Computed band gap and electron affinity of films with (11-20) faces

The table lists the band gap and electron affinity of 7 films with (11-20) faces, calculated with LAK in VASP 6.6.1. Before these runs, PBEsol relaxes each crystal structure.

| crystal | crystal structure | film | band gap (eV) | electron affinity (eV) |
|---|---|---|---|---|
| Mg2ZnCdS4(11-20) | R-3m | 7.4 Å | 1.666 | 3.909 |
| AlIn4P5(11-20) | R3m | 8.2 Å | 1.889 | 3.843 |
| Al3Sb2As(11-20) | P3m1 | 10.6 Å | 0.972 | 4.174 |
| LaYO3(11-20) | P3m1 | 7.6 Å | 3.232 | 1.193 |
| GaIn4SbAs4(11-20) | R3m | 6.5 Å | 0.634 | 4.410 |
| CaMgTe2(11-20) | P3m1 | 7.1 Å | 2.894 | 2.594 |
| HgCdTe2(11-20) | R3m | 9.2 Å | 1.278 | 3.921 |

The ranking by band gap reverses the ranking by electron affinity crystal for crystal. LaYO3(11-20) has the largest band gap in the table, at 3.232 eV, and GaIn4SbAs4(11-20) the smallest, at 0.634 eV.